Ionisation energy, minimum direct gap and electron affinity of films with (110) faces

The table below lists the ionisation energy, minimum direct gap and electron affinity of 11 films with (110) faces. I calculate all values with HSE06@PBE in GPAW. These values use structures that I first relax with PBEsol.

```json
[
  {"crystal": "Cs2SnI4Br2(110)", "crystal structure": "Imm2", "film": "13.2 Å", "ionisation energy (eV)": 6.290, "minimum direct gap (eV)": 1.3, "electron affinity (eV)": 5.0},
  {"crystal": "CdSe(110)", "crystal structure": "zinc blende", "film": "17.2 Å", "ionisation energy (eV)": 6.211, "minimum direct gap (eV)": 1.8, "electron affinity (eV)": 4.4},
  {"crystal": "BAs(110)", "crystal structure": "zinc blende", "film": "11.8 Å", "ionisation energy (eV)": 5.451, "minimum direct gap (eV)": 2.1, "electron affinity (eV)": 4.5},
  {"crystal": "SnS2(110)", "crystal structure": "I-42d", "film": "8.1 Å", "ionisation energy (eV)": 7.272, "minimum direct gap (eV)": 2.7, "electron affinity (eV)": 4.6},
  {"crystal": "BaO(110)", "crystal structure": "rock salt", "film": "11.7 Å", "ionisation energy (eV)": 3.798, "minimum direct gap (eV)": 3.0, "electron affinity (eV)": 1.0},
  {"crystal": "AlGaO3(110)", "crystal structure": "C2/m", "film": "11.6 Å", "ionisation energy (eV)": 7.241, "minimum direct gap (eV)": 3.7, "electron affinity (eV)": 3.5},
  {"crystal": "MgZnO2(110)", "crystal structure": "P4/mmm", "film": "6.4 Å", "ionisation energy (eV)": 5.827, "minimum direct gap (eV)": 4.2, "electron affinity (eV)": 2.9},
  {"crystal": "HfO2(110)", "crystal structure": "I4_1/amd", "film": "4.2 Å", "ionisation energy (eV)": 6.568, "minimum direct gap (eV)": 4.5, "electron affinity (eV)": 2.1},
  {"crystal": "NaBr(110)", "crystal structure": "rock salt", "film": "4.2 Å", "ionisation energy (eV)": 7.051, "minimum direct gap (eV)": 5.0, "electron affinity (eV)": 2.1},
  {"crystal": "Rb2IBr(110)", "crystal structure": "P4/mmm", "film": "14.2 Å", "ionisation energy (eV)": 6.446, "minimum direct gap (eV)": 5.0, "electron affinity (eV)": 1.4},
  {"crystal": "MgF2(110)", "crystal structure": "rutile", "film": "9.8 Å", "ionisation energy (eV)": 10.610, "minimum direct gap (eV)": 8.1, "electron affinity (eV)": 2.5}
]
```

I see a tendency for the electron affinity to be smaller in crystals whose minimum direct gap is larger. Against this tendency, MgF2(110) has a larger minimum direct gap than BaO(110) (8.1 eV against 3.0 eV) and yet a larger electron affinity (2.5 eV against 1.0 eV). The minimum direct gap is largest for MgF2(110), at 8.1 eV, and smallest for Cs2SnI4Br2(110), at 1.3 eV.